**Comparing density, bulk modulus, band gap and mean nearest-neighbour distance in crystals of space group I4_1md**

Each row of the table is one of 8 crystals of space group I4_1md, and the columns give the density, bulk modulus, band gap and mean nearest-neighbour distance. These numbers were not measured but calculated, with PBE in VASP.

```
crystal  density (g/cm³)  bulk modulus (GPa)  band gap (eV)  mean nearest-neighbour distance (Å)
B2TeS2             4.151                67.3           1.81                                 2.01
TaN               14.785               337.0           0.57                                 2.23
TaP               11.075               205.4           0.00                                 2.53
NbP                6.441               188.7           0.00                                 2.54
TaSi              10.137               168.7           0.00                                 2.58
TaAs              12.047               176.2           0.00                                 2.62
NbAs               7.867               162.6           0.00                                 2.63
Ba2S3              4.104                32.8           1.61                                 2.73
```

Comparing any two crystals in the table, the one with the higher density will usually have the higher bulk modulus too. This is a general pattern rather than a rule without exceptions. One exception is given by TaSi and NbP, with values of density of 10.137 g/cm³ and 6.441 g/cm³ and values of bulk modulus of 168.7 GPa and 188.7 GPa. Here the crystal with the higher density, TaSi, has the lower bulk modulus. The 4 crystals that contain tantalum have a mean bulk modulus of 221.8 GPa, while the rest have a mean of 112.8 GPa.